# Lattice parameter a, lattice parameter b and band gap across crystals of space group I2_12_12_1

For this table we took 9 crystals of space group I2_12_12_1 and ran LDA calculations in GPAW to get their lattice parameter a, lattice parameter b and band gap. We did not compute the mean atomic mass. We just read it off the chemical formula.

\begin{tabular}{lrrrr}
\hline
crystal & a (Å) & b (Å) & band gap (eV) & mean atomic mass (u) \\
\hline
GaAuTeSe & 5.96 & 6.011 & 0.00 & 118.32 \\
AlGaBiAs & 5.96 & 5.962 & 0.00 & 95.15 \\
AlGaSbAs & 5.86 & 5.862 & 0.70 & 73.35 \\
GaCuTeSe & 5.72 & 5.733 & 0.15 & 84.96 \\
GaAgSeS & 5.62 & 5.796 & 0.54 & 72.16 \\
InCuSeS & 5.55 & 5.565 & 0.00 & 72.35 \\
LiGaSeS & 5.55 & 5.705 & 2.53 & 46.92 \\
AlGaAsP & 5.54 & 5.537 & 1.34 & 50.65 \\
ZnSiAsP & 5.40 & 5.432 & 0.96 & 49.84 \\
\hline
\end{tabular}

GaAuTeSe stood out with the largest lattice parameter b of the set, 6.011 Å, and ZnSiAsP with the smallest lattice parameter b, 5.432 Å. When we lined up lattice parameter a against lattice parameter b, the crystals with a larger lattice parameter a mostly had a larger lattice parameter b too, though not in every case. An exception we marked was GaCuTeSe. Its lattice parameter a of 5.72 Å was larger than the 5.62 Å of GaAgSeS, but its lattice parameter b of 5.733 Å came out smaller than the 5.796 Å of GaAgSeS. We should keep in mind that calculations of this kind do not settle whether all of these crystals can be made. Some are known only on paper.